Survey of substitution energy, gap between filled and empty levels and maximum atomic spin moment in antimony-doped crystals

Each row gives the calculated substitution energy, gap between filled and empty levels and maximum atomic spin moment for one of 9 antimony-doped crystals. The calculations used r2SCAN, run in VASP 6.6.1.

\begin{tabular}{lrrrrr}
\hline
crystal & crystal structure & defect & substitution energy (eV) & gap between filled and empty levels (eV) & max. spin moment of an atom (μB) \\
\hline
Al2Se3 & R3 & Sb-doped, cell of 40 atoms & 2.01 & 0.0 & 0.1 \\
YScSi2O7 & C2 & Sb-doped, cell of 33 atoms & 6.71 & 1.2 & 0.2 \\
Cd3TeS2 & Cmc2\_1 & Sb-doped, cell of 36 atoms & 2.01 & 0.4 & 0.2 \\
Mg2SiO4 & spinel & Sb-doped, cell of 56 atoms & 8.44 & 1.3 & 0.3 \\
MgZn3Te4 & Pmm2 & Sb-doped, cell of 32 atoms & 2.90 & 0.6 & 0.3 \\
Mg2SeS & R3m & Sb-doped, cell of 28 atoms & 4.30 & 0.9 & 0.3 \\
SrGa2Te2Se2 & Cccm & Sb-doped, cell of 28 atoms & 2.25 & 0.7 & 0.3 \\
MgCN2 & P6\_3/mmc & Sb-doped, cell of 72 atoms & 6.82 & 0.9 & 0.3 \\
Cu2O & Pn-3m & Sb-doped, cell of 24 atoms & 1.06 & 0.0 & 0.3 \\
\hline
\end{tabular}

For the 4 entries that contain magnesium, the mean gap between filled and empty levels comes to 0.9 eV. For the rest it is 0.5 eV. Where the substitution energy is higher, the gap between filled and empty levels is mostly larger too. Sb-doped MgZn3Te4 and Sb-doped SrGa2Te2Se2 depart from this. Sb-doped MgZn3Te4 has the higher substitution energy (2.90 eV against 2.25 eV), yet its gap between filled and empty levels is smaller (0.6 eV against 0.7 eV). The energies refer to neutral defects, with the pure elements as the source and sink of atoms.